In this experiment 8 crystals that contain cobalt were calculated with PBE in FLEUR MaX-R8.1, and their densities of states at the Fermi level are set out below. The column of mean atomic mass derives from the formula alone, not from the calculations.

```json
[
  {"crystal": "MnCoNiPt (Pmmm)", "DOS at the Fermi level (states/eV per atom)": 1.258, "mean atomic mass (u)": 91.91},
  {"crystal": "CoNi2Cu3P3 (Amm2)", "DOS at the Fermi level (states/eV per atom)": 0.524, "mean atomic mass (u)": 51.10},
  {"crystal": "CoNiSi4 (R-3m)", "DOS at the Fermi level (states/eV per atom)": 0.198, "mean atomic mass (u)": 38.33},
  {"crystal": "Fe2Co3Ni (Cm)", "DOS at the Fermi level (states/eV per atom)": 0.949, "mean atomic mass (u)": 57.86},
  {"crystal": "Al2Ga3Co5 (R-3m)", "DOS at the Fermi level (states/eV per atom)": 0.565, "mean atomic mass (u)": 55.78},
  {"crystal": "BaCo2As2 (I4/mmm)", "DOS at the Fermi level (states/eV per atom)": 0.701, "mean atomic mass (u)": 81.01},
  {"crystal": "Al4Co3 (C2/m)", "DOS at the Fermi level (states/eV per atom)": 0.866, "mean atomic mass (u)": 40.68},
  {"crystal": "Co2Ru (antifluorite)", "DOS at the Fermi level (states/eV per atom)": 1.165, "mean atomic mass (u)": 72.98}
]
```

- Sorting the table by density of states at the Fermi level shows the mean atomic mass increasing for the most part.
- Fe2Co3Ni and BaCo2As2 do not fit the pattern. With 0.949 states/eV per atom, Fe2Co3Ni has a higher density of states at the Fermi level than BaCo2As2 with 0.701 states/eV per atom, yet the mean atomic mass of Fe2Co3Ni (57.86 u) is lower than that of BaCo2As2 (81.01 u).
- Of the crystals in the table, MnCoNiPt has the highest density of states at the Fermi level, at 1.258 states/eV per atom, and CoNiSi4 the lowest, at 0.198 states/eV per atom.